Below you will find 8 crystals of space group P4/mmm, together with their band gaps. These numbers were calculated using GPAW and PBE. The crystal structures used here had already been relaxed with PBEsol, which is a different method. Bear in mind that the mean atomic mass needs no calculation of this kind, since it comes straight from the formula.

```json
[
  {"crystal": "FePd6Pt", "mean atomic mass (u)": 111, "band gap (eV)": 0.0},
  {"crystal": "NbPb2BiO6", "mean atomic mass (u)": 81, "band gap (eV)": 0.0},
  {"crystal": "GeSnS2", "mean atomic mass (u)": 64, "band gap (eV)": 0.0},
  {"crystal": "ZrTi2Pb3O9", "mean atomic mass (u)": 64, "band gap (eV)": 1.6},
  {"crystal": "ZrHfSn2O6", "mean atomic mass (u)": 60, "band gap (eV)": 1.8},
  {"crystal": "FeCu", "mean atomic mass (u)": 60, "band gap (eV)": 0.0},
  {"crystal": "Sr3HfSn2O9", "mean atomic mass (u)": 55, "band gap (eV)": 2.1},
  {"crystal": "SrHfAl2O6", "mean atomic mass (u)": 42, "band gap (eV)": 2.2}
]
```

Averaged over the 3 crystals that contain hafnium, the band gap is 2.0 eV, compared with 0.3 eV for the remaining crystals. As a rule, crystals with a larger band gap have a lower mean atomic mass, though there are exceptions. Not every pair follows this. The mean atomic mass of ZrTi2Pb3O9 (64 u) is higher than that of FeCu (60 u), even though ZrTi2Pb3O9 has a larger band gap, 1.6 eV against 0.0 eV.

Keep in mind that PBE tends to give band gaps smaller than those measured. Bear in mind that these calculations cannot show whether every one of these crystals can be made. Some of them exist only on paper.